The work function and density of states near the Fermi level tabulated here were calculated for 9 films with (100) faces. The calculations used optB86b-vdW and were run in VASP. Structural relaxation was carried out separately, with PBE, before the present calculations were run.

| crystal | crystal structure | film | work function (eV) | DOS within 0.2 eV of the Fermi level (states/eV per atom) |
|---|---|---|---|---|
| CsO2(100) | I4/mmm | 6.7 Å | 3.847 | 2.3 |
| TiMo(100) | Cmmm | 6.3 Å | 3.869 | 1.5 |
| CoGe(100) | C2/m | 17.4 Å | 4.656 | 0.7 |
| V3B2(100) | P4/mbm | 11.5 Å | 4.310 | 0.6 |
| Nb2CN(100) | Imm2 | 9.0 Å | 4.193 | 0.6 |
| CoPtSiGe(100) | P2_1 | 14.4 Å | 4.860 | 0.6 |
| SrPd2As2(100) | P4/nmm | 9.0 Å | 4.145 | 0.5 |
| VO2(100) | – | 9 Å, O at the surface | 5.940 | 0.4 |
| Ag3Pd(100) | Pnnm | 10.0 Å | 4.788 | 0.3 |

The largest work function in the table belongs to VO2(100) (5.940 eV). The smallest work function belongs to CsO2(100) (3.847 eV). Crystals with a larger work function tend, on the whole, to have a lower density of states near the Fermi level. An exception is CoGe(100) compared with SrPd2As2(100): although the work function of CoGe(100) is larger (4.656 eV against 4.145 eV), its density of states near the Fermi level is higher (0.7 states/eV per atom against 0.5 states/eV per atom).